For 7 crystals of space group P2/m we have calculated the densities of states near the Fermi level with LDA, using SIESTA, and the results are collected in the following table. All crystal structures were first relaxed with a different method, namely rVV10, and then used in these calculations. One column stands apart: the mean atomic mass is fixed by the formula and is not a result of the calculations.

\begin{tabular}{lrr}
\hline
crystal & DOS within 0.2 eV of the Fermi level (states/eV per atom) & mean atomic mass (u) \\
\hline
IrMoSe4 & 0.8 & 100.68 \\
IrRuSe4 & 1.1 & 101.53 \\
IrOsSe4 & 1.0 & 116.39 \\
NbPtSe4 & 0.6 & 100.64 \\
PtMoSe4 & 0.6 & 101.15 \\
PtWSe2S2 & 0.6 & 100.16 \\
TiIrSe4 & 0.5 & 92.66 \\
\hline
\end{tabular}

The highest density of states near the Fermi level in the table belongs to IrRuSe4 (1.1 states/eV per atom), the lowest to TiIrSe4 (0.5 states/eV per atom). The density of states near the Fermi level tends to follow the mean atomic mass. Crystals whose mean atomic mass is higher mostly show a higher density of states near the Fermi level, though not in every case. Compare IrOsSe4 with IrRuSe4. The mean atomic mass is 116.39 u for IrOsSe4 and 101.53 u for IrRuSe4, so that of IrOsSe4 is higher. Even so, the density of states near the Fermi level of IrOsSe4, 1.0 states/eV per atom, is lower than that of IrRuSe4, 1.1 states/eV per atom. Taking the 3 crystals that contain platinum on their own, we find a mean density of states near the Fermi level of 0.6 states/eV per atom. For the remaining crystals the mean is 0.9 states/eV per atom.